## Crystals of space group Amm2: effective hole mass, bulk modulus, Young's modulus and transverse speed of sound

The table lists the effective hole mass, bulk modulus, Young's modulus and transverse speed of sound of 11 crystals of space group Amm2, calculated with PBEsol in the unnamed plane-wave code.

```
crystal,hole mass (mₑ),bulk modulus (GPa),Young's modulus (GPa),transverse speed of sound (km/s)
Cs2PtI3Cl,2.30,8.67,13.2,1.1
Ag5S4NCl2,0.78,63.34,39.0,1.6
MgZnCd2Te4,0.20,41.50,40.3,1.7
YBi3Se2O4,0.50,85.03,96.8,2.1
Al2In2SbP3,0.19,66.66,84.8,2.8
BaNa3Sr2P3,0.31,39.12,67.9,2.9
Al10GaInAs12,0.22,70.62,98.0,3.1
BaSrHf2O6,0.86,156.54,238.6,3.5
MgHfTiO5,2.97,160.76,177.9,3.5
Al4As3P,0.26,75.72,104.3,3.5
Ba2ZrGeO6,1.45,124.81,197.8,3.5
```

Of all entries, MgHfTiO5 has the highest bulk modulus and Cs2PtI3Cl the lowest: 160.76 GPa and 8.67 GPa. Crystals with a higher Young's modulus mostly have a higher bulk modulus as well. An exception: the Young's modulus of BaNa3Sr2P3 is higher than that of Ag5S4NCl2 (67.9 GPa against 39.0 GPa), but its bulk modulus is lower (39.12 GPa against 63.34 GPa). Of the crystals, 4 contain oxygen. Their mean bulk modulus is 131.78 GPa, against 52.23 GPa for the others.